Density of states near the Fermi level and work function of films with (110) faces

This table holds calculated density of states near the Fermi level and work function for 9 films with (110) faces. The method was r2SCAN+D3(BJ), and the program GPAW 26.7.0. The crystal structures had been relaxed beforehand with a different method, PBEsol.

| crystal | crystal structure | film | DOS within 0.2 eV of the Fermi level (states/eV per atom) | work function (eV) |
|---|---|---|---|---|
| LiMgSn(110) | half-Heusler | 9.0 Å | 0.55 | 3.92 |
| Cs(110) | – | 8 Å, Cs at the surface | 1.09 | 1.99 |
| CsRb2(110) | – | 8 Å, Rb at the surface | 1.06 | 2.22 |
| LuAuSn(110) | half-Heusler | 9.3 Å | 0.35 | 4.04 |
| CsCd2(110) | – | 8 Å, Cd at the surface | 0.96 | 2.91 |
| LiPb(110) | CsCl type | 7.4 Å | 0.31 | 3.98 |
| AlGaAu(110) | half-Heusler | 10.6 Å | 0.32 | 4.63 |
| CsBa2(110) | – | 8 Å, Ba at the surface | 1.77 | 2.42 |
| Li3Cd(110) | Fm-3m | 13.9 Å | 0.44 | 3.27 |

A larger work function mostly goes together with a lower density of states near the Fermi level in this table. Compared with Li3Cd(110), LiMgSn(110) has a larger work function, 3.92 eV against 3.27 eV. Its density of states near the Fermi level, however, is higher: 0.55 states/eV per atom against 0.44 states/eV per atom.

The 4 crystals that contain caesium have a mean density of states near the Fermi level of 1.22 states/eV per atom. The others have a mean of 0.39 states/eV per atom. The density of states near the Fermi level ranges from 0.31 states/eV per atom for LiPb(110) to 1.77 states/eV per atom for CsBa2(110).